Substitution energy and distance to the site's neighbours calculated for arsenic-doped crystals

The table lists the substitution energy and distance to the site's neighbours of 14 arsenic-doped crystals, as calculated with PBEsol in the unnamed plane-wave code.

\begin{tabular}{lrrrr}
\hline
crystal & crystal structure & defect & substitution energy (eV) & mean distance to neighbours (Å) \\
\hline
SmMn2Si2 & I4/mmm & As-doped, cell of 25 atoms & -0.5 & 2.4340 \\
Al6Ge5 & R-3c & As-doped, cell of 66 atoms & 0.1 & 2.6441 \\
YSi3 & I4/mmm & As-doped, cell of 32 atoms & 0.1 & 2.6752 \\
GaIn3GeTe5 & Imm2 & As-doped, cell of 30 atoms & 0.4 & 2.7712 \\
ZnAg2GeTe4 & I-4 & As-doped, cell of 32 atoms & 0.8 & 2.4664 \\
NbAl3 & I4/mmm & As-doped, cell of 36 atoms & 1.1 & 2.8205 \\
InN & wurtzite & As-doped, cell of 48 atoms & 1.5 & 1.8690 \\
CdSe & rock salt & As-doped, cell of 54 atoms & 1.6 & 2.7838 \\
Mg2Zn3Te5 & R3m & As-doped, cell of 40 atoms & 1.7 & 2.5432 \\
WTeSe & – & As-doped, sheet, cell of 36 atoms & 1.7 & 2.5644 \\
Cd3TeSe2 & P3m1 & As-doped, cell of 54 atoms & 1.8 & 2.5564 \\
Cd7HgTe2Se6 & Amm2 & As-doped, cell of 32 atoms & 1.9 & 2.5695 \\
CaZrS3 & Pnma & As-doped, cell of 40 atoms & 2.5 & 2.6704 \\
LiNbO2 & P6\_3/mmc & As-doped, cell of 32 atoms & 6.9 & 2.4761 \\
\hline
\end{tabular}

For these crystals, the distance to the site's neighbours cannot be judged from the substitution energy, as no clear trend is seen. The substitution energy ranges from -0.5 eV for As-doped SmMn2Si2 to 6.9 eV for As-doped LiNbO2. For the defect energies, neutral defects and exchange of atoms with the pure elements are assumed.